Table of minimum direct gap and mean nearest-neighbour distance for films that contain oxygen

Listed below are 6 films that contain oxygen. For each, the minimum direct gap and mean nearest-neighbour distance were calculated with vdW-DF-C09, using SIESTA 5.4.2.

| crystal | crystal structure | film | minimum direct gap (eV) | mean nearest-neighbour distance (Å) |
|---|---|---|---|---|
| LaCuSeO(100) | P4/nmm | 8.0 Å | 1.61 | 2.3555 |
| LaYO3(010) | P2_1/m | 7.5 Å | 3.46 | 2.2279 |
| Lu2O3(0001) | P-3m1 | 11.4 Å | 3.70 | 2.2232 |
| MgZnO2(110) | P4/mmm | 10.7 Å | 2.70 | 2.1182 |
| LaTaO4(010) | P2/c | 17.0 Å | 3.85 | 1.9948 |
| NaClO3(001) | P2_1/m | 12.4 Å | 4.63 | 1.7256 |

Crystals with a larger minimum direct gap mostly have a smaller mean nearest-neighbour distance. This is a tendency, and exceptions occur. LaYO3(010) and MgZnO2(110) form an exception. The minimum direct gap of LaYO3(010) is 3.46 eV, against 2.70 eV for MgZnO2(110). The mean nearest-neighbour distance of LaYO3(010) is 2.2279 Å, which is larger than the 2.1182 Å of MgZnO2(110). Among these crystals, the minimum direct gap is largest for NaClO3(001) (4.63 eV). It is smallest for LaCuSeO(100) (1.61 eV).